For 6 crystals of space group C2/m that contain chlorine, the lattice parameter c, formation energy, band gap and volume per atom were computed with optB88-vdW. The program used was SIESTA. The table summarises the results.

```
crystal   c (Å)  formation energy (eV/atom)  band gap (eV)  volume per atom (Å³)
AgBiCl4  6.9160                      −1.132            1.3                26.563
CuBiCl4  6.7071                      −1.072            0.4                24.612
NbS2Cl2  6.6675                      −1.380            1.2                21.772
LiBiCl4  6.6379                      −1.649            2.7                25.024
InCuCl4  6.4658                      −1.058            0.4                23.608
MnCl2    5.7819                      −1.364            1.9                22.508
```

- Among these crystals, the formation energy is highest for InCuCl4 and lowest for LiBiCl4, with values of −1.058 eV/atom and −1.649 eV/atom respectively.
- In most cases, a crystal whose band gap is larger has a formation energy that is lower.
- The trend does not hold for AgBiCl4 and NbS2Cl2. Although the band gap of AgBiCl4 is larger (1.3 eV compared with 1.2 eV), its formation energy of −1.132 eV/atom is higher than the −1.380 eV/atom of NbS2Cl2.